The 8 crystals of space group Fddd in the table come with their lattice parameter b and lattice parameter a. These are MACE-MPA-0+D3(BJ) results from MACE.

```json
[
  {"crystal": "Au2SO4", "b (Å)": 11.567, "a (Å)": 5.14},
  {"crystal": "Li2SO4", "b (Å)": 9.222, "a (Å)": 5.61},
  {"crystal": "Na2SO4", "b (Å)": 9.828, "a (Å)": 5.88},
  {"crystal": "Na2SeO4", "b (Å)": 10.186, "a (Å)": 6.10},
  {"crystal": "Rb2Pd3Se4", "b (Å)": 11.008, "a (Å)": 6.31},
  {"crystal": "Hg2SiO4", "b (Å)": 10.938, "a (Å)": 6.55},
  {"crystal": "Hg2GeO4", "b (Å)": 10.935, "a (Å)": 6.67},
  {"crystal": "K3Ca2SbO6", "b (Å)": 9.865, "a (Å)": 7.24}
]
```

We see no clear pattern between lattice parameter b and lattice parameter a in this set. Compare Na2SO4 and K3Ca2SbO6. The lattice parameter b is almost equal (9.828 Å and 9.865 Å). The lattice parameter a is clearly different (5.88 Å and 7.24 Å). Among the entries, 3 contain sulfur. Their lattice parameter a averages 5.54 Å, while the other crystals average 6.57 Å.